### Computed band gap and effective electron mass of selected crystals that contain oxygen

Listed below are the calculated band gap and effective electron mass of 6 crystals that contain oxygen. The calculations were done with TPSS in VASP. We did not relax the structures again. They had already been relaxed with r2SCAN. Unlike the other columns, the mean atomic mass does not come from the calculations but simply from the formula.

| crystal | structure | band gap (eV) | electron mass (mₑ) | mean atomic mass (u) |
|---|---|---|---|---|
| TaSbO5 | Pmc2_1 | 0.46 | 0.508 | 55 |
| BaSrTiPbO6 | Pmm2 | 1.47 | 0.520 | 58 |
| NaSbO2 | C2/c | 1.47 | 0.410 | 44 |
| RbKNb2O6 | P4/mmm | 1.58 | 0.388 | 41 |
| BaCaCu4O4 | I-4m2 | 1.63 | 0.441 | 50 |
| AlIn5WO12 | P1 | 2.42 | 0.277 | 51 |

- Looking down the table, one sees that the effective electron mass mostly runs opposite to the band gap: crystals with a larger band gap usually have a smaller effective electron mass.
- The trend does not hold for BaSrTiPbO6 and TaSbO5. Although BaSrTiPbO6 has the larger band gap of the two (1.47 eV against 0.46 eV), its effective electron mass is larger than that of TaSbO5 (0.520 mₑ against 0.508 mₑ).
- Among the crystals in the table, AlIn5WO12 has the largest band gap (2.42 eV) and TaSbO5 has the smallest band gap (0.46 eV).